Band gap and effective electron mass of crystals that contain aluminium

For 11 crystals that contain aluminium I calculated the band gap and effective electron mass with PBE+D3(BJ), running the calculations in VASP. The table lists the results. All structures come from an earlier relaxation with PBEsol, and I used them as they were. The column with the mean atomic mass comes from the formulas, not from the calculations.

| crystal | band gap (eV) | electron mass (mₑ) | mean atomic mass (u) |
|---|---|---|---|
| Al4N3F3 (C2) | 3.0 | 0.358 | 20.69 |
| Li3AlGa2S3O3 (P1) | 2.5 | 0.840 | 27.62 |
| AlGaInN3 (Cm) | 1.3 | 0.163 | 42.26 |
| La4Al3GaO12 (R-3) | 4.2 | 1.125 | 44.91 |
| La4AlGa3O12 (R-3) | 4.2 | 0.556 | 49.19 |
| LaAl2BiO6 (P4/nbm) | 3.0 | 0.594 | 49.78 |
| Al3Sb2P (Imm2) | 0.9 | 0.371 | 59.24 |
| AlGa2As3 (P-4m2) | 0.8 | 0.056 | 65.20 |
| Al2Ga3InAs6 (P31m) | 0.5 | 0.048 | 68.96 |
| AlGaInAs3 (Imm2) | 0.5 | 0.040 | 72.72 |
| Al2InSbAs2 (Imm2) | 0.6 | 0.067 | 73.40 |

The effective electron mass ranges from 0.040 mₑ for AlGaInAs3 up to 1.125 mₑ for La4Al3GaO12. Most crystals with a larger band gap also come out with a larger effective electron mass. This does not hold for La4AlGa3O12 and Li3AlGa2S3O3: La4AlGa3O12 has the larger band gap of the two, 4.2 eV against 2.5 eV, and still the smaller effective electron mass, 0.556 mₑ against 0.840 mₑ.